**Calculated outward shift of the neighbours and maximum shift of a host atom for tin vacancies**

Below are outward shift of the neighbours and maximum shift of a host atom for 11 tin vacancies. All values come from PBEsol calculations run in VASP.

| crystal | crystal structure | defect | mean outward shift of neighbours (Å) | max. shift of a host atom (Å) |
|---|---|---|---|---|
| K2SnO3 | Pnma | Sn vacancy, cell of 23 atoms | 0.524 | 1.745 |
| Si3Sn | P3m1 | Sn vacancy, cell of 35 atoms | -0.613 | 0.748 |
| CdSnAs2 | P-4m2 | Sn vacancy, cell of 31 atoms | -0.541 | 0.554 |
| MgSn2Br6 | P-31m | Sn vacancy, cell of 26 atoms | -0.039 | 0.475 |
| Mg2GeSnO6 | R3 | Sn vacancy, cell of 39 atoms | 0.197 | 0.384 |
| SiSn3O8 | Cmmm | Sn vacancy (site 1 of 2), cell of 23 atoms | 0.072 | 0.180 |
| SnSeS | R3m | Sn vacancy (site 2 of 2), cell of 23 atoms | 0.000 | 0.162 |
| SiSnC2 | P3m1 | Sn vacancy (site 3 of 3), cell of 35 atoms | -0.029 | 0.159 |
| GeSnO4 | P-42_1m | Sn vacancy, cell of 23 atoms | 0.064 | 0.094 |
| Nb2SnC | P6_3/mmc | Sn vacancy, cell of 31 atoms | -0.009 | 0.075 |
| ZnAg6Sn | Pmm2 | Sn vacancy, cell of 31 atoms | -0.056 | 0.071 |

No consistent trend connects the maximum shifts of a host atom to the outward shifts of the neighbours in this set. The Sn vacancy in K2SnO3 has the largest maximum shift of a host atom in the table (1.745 Å), and the Sn vacancy in ZnAg6Sn has the smallest maximum shift of a host atom (0.071 Å).